Crystals that contain aluminium compared by band gap and effective electron mass

Calculations with AM05 in SIESTA provided the band gap and effective electron mass of 10 crystals that contain aluminium, which are summarized in the table below. The crystal structures used here had been relaxed beforehand with PBE. The mean atomic mass requires no calculation of the crystal. It is obtained from the formula alone.

```json
[
  {"crystal": "LaScAl2O6", "structure": "I-42m", "mean atomic mass (u)": 33.4, "band gap (eV)": 3.059, "electron mass (mₑ)": 1.32},
  {"crystal": "Y2Sc3AlN6", "structure": "P3m1", "mean atomic mass (u)": 35.3, "band gap (eV)": 1.410, "electron mass (mₑ)": 0.87},
  {"crystal": "Sc3Al2BN6", "structure": "P3m1", "mean atomic mass (u)": 23.6, "band gap (eV)": 2.670, "electron mass (mₑ)": 0.73},
  {"crystal": "ScAlInN3", "structure": "P3m1", "mean atomic mass (u)": 38.1, "band gap (eV)": 0.928, "electron mass (mₑ)": 0.46},
  {"crystal": "Al2GaBN4", "structure": "Pm", "mean atomic mass (u)": 23.8, "band gap (eV)": 3.268, "electron mass (mₑ)": 0.31},
  {"crystal": "Al4AsP3", "structure": "Amm2", "mean atomic mass (u)": 34.5, "band gap (eV)": 1.251, "electron mass (mₑ)": 0.30},
  {"crystal": "Al4As3P", "structure": "P-43m", "mean atomic mass (u)": 45.5, "band gap (eV)": 1.355, "electron mass (mₑ)": 0.30},
  {"crystal": "LaAl2BiO6", "structure": "I-42m", "mean atomic mass (u)": 49.8, "band gap (eV)": 2.468, "electron mass (mₑ)": 0.30},
  {"crystal": "Sc3Al2InN6", "structure": "P4mm", "mean atomic mass (u)": 32.3, "band gap (eV)": 0.351, "electron mass (mₑ)": 0.23},
  {"crystal": "Al2GaSb3", "structure": "Imm2", "mean atomic mass (u)": 81.5, "band gap (eV)": 0.770, "electron mass (mₑ)": 0.05}
]
```

When the crystals are compared pairwise, the one with the larger effective electron mass mostly has the larger band gap too. Against this trend, Y2Sc3AlN6 has a larger effective electron mass than Al2GaBN4 (0.87 mₑ versus 0.31 mₑ), and still the band gap of Y2Sc3AlN6 is smaller: 1.410 eV against 3.268 eV. If the table is split into the 5 crystals that contain scandium and the remainder, the mean effective electron mass is 0.72 mₑ in the first group and 0.25 mₑ in the second.